Computed outward shift of the neighbours and maximum shift of a host atom for phosphorus vacancies

Calculations with PET-OMat-S+D3(BJ), run in UPET, provide the outward shift of the neighbours and maximum shift of a host atom of the 6 phosphorus vacancies below.

```
crystal    crystal structure                                                     defect  mean outward shift of neighbours (Å)  max. shift of a host atom (Å)
BP                  wurtzite                                P vacancy, cell of 47 atoms                                  0.04                            0.0
AlGaInP3                  Cm  P vacancy (next to 1 Al, 1 Ga and 2 In), cell of 35 atoms                                 −0.13                            0.4
MgSiP2                 I-42d                                P vacancy, cell of 31 atoms                                 −0.17                            0.3
GaP              zinc blende                                P vacancy, cell of 31 atoms                                 −0.19                            0.2
AlGa3AsP3                R3m                  P vacancy (site 3 of 3), cell of 31 atoms                                 −0.19                            0.5
AlInSbP                  R3m                                P vacancy, cell of 27 atoms                                 −0.28                            0.5
```

At 0.04 Å, the outward shift of the neighbours of the P vacancy in BP is the largest in the table. The smallest outward shift of the neighbours belongs to the P vacancy in AlInSbP, with −0.28 Å. The outward shift of the neighbours and the maximum shift of a host atom mostly run in opposite directions: a larger outward shift of the neighbours usually comes with a smaller maximum shift of a host atom. Compared with the P vacancy in GaP, the P vacancy in AlGaInP3 has a larger outward shift of the neighbours (−0.13 Å against −0.19 Å) and still a maximum shift of a host atom that is larger (0.4 Å against 0.2 Å).